The band gap, ionisation energy and electron affinity in the following table were computed in VASP with optB86b-vdW, for 7 single layers. Before these calculations, the structures had been relaxed with r2SCAN+rVV10.

\begin{tabular}{lrrr}
\hline
crystal & band gap (eV) & ionisation energy (eV) & electron affinity (eV) \\
\hline
Ag2WSe4 & 1.1 & 5.19 & 4.1 \\
PbBi2Te4 & 1.0 & 5.53 & 4.5 \\
GeSnS3 & 2.0 & 5.79 & 3.8 \\
SnBiSbTe4 & 0.7 & 5.10 & 4.4 \\
GeBiSbTe4 & 0.9 & 5.15 & 4.3 \\
Sn2TeSe & 1.0 & 4.42 & 3.5 \\
Sn3Se3S & 0.3 & 5.00 & 4.7 \\
\hline
\end{tabular}

Of all the crystals here, GeSnS3 has the largest band gap (2.0 eV), while Sn3Se3S has the smallest (0.3 eV). On the whole, the electron affinity tends to be smaller where the band gap is larger. Compare Ag2WSe4 and Sn2TeSe: the band gap is larger for Ag2WSe4 (1.1 eV, against 1.0 eV), but the electron affinity is larger (4.1 eV, against 3.5 eV).